Mean nearest-neighbour distance, formation energy and density were calculated for 8 crystals of space group Cmcm that contain chlorine with PET-MAD-S 1.6 in UPET 0.3.1 and are collected below. The mean atomic mass column comes from the formula, not from the calculations.

```
crystal   mean nearest-neighbour distance (Å)  formation energy (eV/atom)  density (g/cm³)  mean atomic mass (u)
CsAu2Cl3                                2.681                     −0.8679              5.9                105.53
CsKCl2                                  3.157                     −2.2194              2.8                 60.73
AlCl3                                   2.332                     −1.6343              2.3                 33.33
CsSrCl3                                 3.012                     −2.6473              3.2                 65.38
KNaCl2                                  2.811                     −2.0082              1.9                 33.25
NaBCl4                                  2.038                     −1.4349              2.0                 29.27
TlCl                                    2.993                     −1.2021              6.5                119.91
CsAgCl2                                 2.802                     −1.4778              4.3                 77.92
```

Crystals with a higher density mostly have a higher mean atomic mass as well. Counterexample: density of NaBCl4 is higher than that of KNaCl2 (2.0 g/cm³, 1.9 g/cm³), yet the mean atomic mass of NaBCl4 is lower (29.27 u, 33.25 u). A larger volume per atom (28.575 Å³ for KNaCl2, 23.920 Å³ for NaBCl4) outweighs the heavier atoms of KNaCl2, so KNaCl2 is the less dense of the two. Of all entries, TlCl has the highest density and KNaCl2 the lowest (6.5 g/cm³ and 1.9 g/cm³).